For 14 crystals of space group Pm, volume per atom, formation energy and density were computed with PET-OMat-S, using UPET, and are collected below. For reference, the mean atomic mass is read off the formula rather than calculated.

| crystal | mean atomic mass (u) | volume per atom (Å³) | formation energy (eV/atom) | density (g/cm³) |
|---|---|---|---|---|
| GaIn3Sb4 | 113 | 34.9 | -0.11 | 5.4 |
| CuAg5Sn2 | 105 | 18.7 | 0.01 | 9.3 |
| PdPt2IrSi4 | 100 | 15.0 | -0.67 | 11.1 |
| GaIn3Sb3N | 99 | 28.7 | 0.05 | 5.7 |
| Co2Pt2SiGe3 | 94 | 14.7 | -0.42 | 10.7 |
| Co2NiPtGe4 | 83 | 14.3 | -0.30 | 9.6 |
| NiPd2PtSi3Ge | 78 | 14.8 | -0.50 | 8.7 |
| Nb2CoCu | 77 | 14.7 | 0.02 | 8.7 |
| Cu3AgP4Se4 | 62 | 20.7 | -0.11 | 4.9 |
| HfCo2NiSi4 | 58 | 13.2 | -0.41 | 7.4 |
| Be2Ge2As3P | 52 | 19.8 | -0.15 | 4.4 |
| Al9In3S14 | 40 | 20.5 | -0.76 | 3.2 |
| Al4AsP2N | 32 | 18.5 | -0.56 | 2.9 |
| NaLi3ScNbN4 | 24 | 11.5 | -0.87 | 3.4 |

- Crystals with a higher mean atomic mass tend to have a higher density as well, though not in every case.
- An exception is GaIn3Sb4 against Co2NiPtGe4. Its mean atomic mass is higher (113 u against 83 u), yet its density is lower (5.4 g/cm³ against 9.6 g/cm³).
- Volume per atom explains it. At 34.9 Å³ for GaIn3Sb4 against 14.3 Å³ for Co2NiPtGe4, the extra room outweighs the heavier atoms of GaIn3Sb4, leaving it less dense.
- The mean atomic mass of PdPt2IrSi4 is 100 u, close to the 99 u of GaIn3Sb3N, yet the density is 11.1 g/cm³ for one and 5.7 g/cm³ for the other.